The table lists the bulk modulus, Young's modulus and Debye temperature of 9 crystals of three elements, calculated with PET-OMat-S in UPET 0.3.1.

| crystal | bulk modulus (GPa) | Young's modulus (GPa) | elastic Debye temperature (K) |
|---|---|---|---|
| Rb3GaP2 (C2/c) | 11.5 | 11.09 | 123 |
| Tl2SiF6 (Fm-3m) | 20.0 | 14.11 | 122 |
| NaBiSe2 (Imma) | 34.9 | 53.50 | 208 |
| CdSnO2 (P4/mmm) | 110.2 | 97.49 | 302 |
| CoPd2Si6 (Immm) | 134.6 | 52.60 | 252 |
| Fe2CoNi (Pmmm) | 148.4 | 126.37 | 351 |
| Al5Ru3Mo3 (Cm) | 162.8 | 188.61 | 424 |
| Co3Pd2Pt2 (I4/mmm) | 191.9 | 199.14 | 328 |
| Zr5HfN8 (R-3m) | 195.8 | 203.76 | 480 |

Among the crystals listed, Zr5HfN8 has the highest Debye temperature, at 480 K, and Tl2SiF6 the lowest Debye temperature, at 122 K. A higher Debye temperature tends to go with a higher bulk modulus, although not in every case. One departure from the trend concerns Rb3GaP2 and Tl2SiF6. The Debye temperature is 123 K for Rb3GaP2 and 122 K for Tl2SiF6, while the bulk modulus is 11.5 GPa and 20.0 GPa respectively, so the bulk modulus of Rb3GaP2 is lower.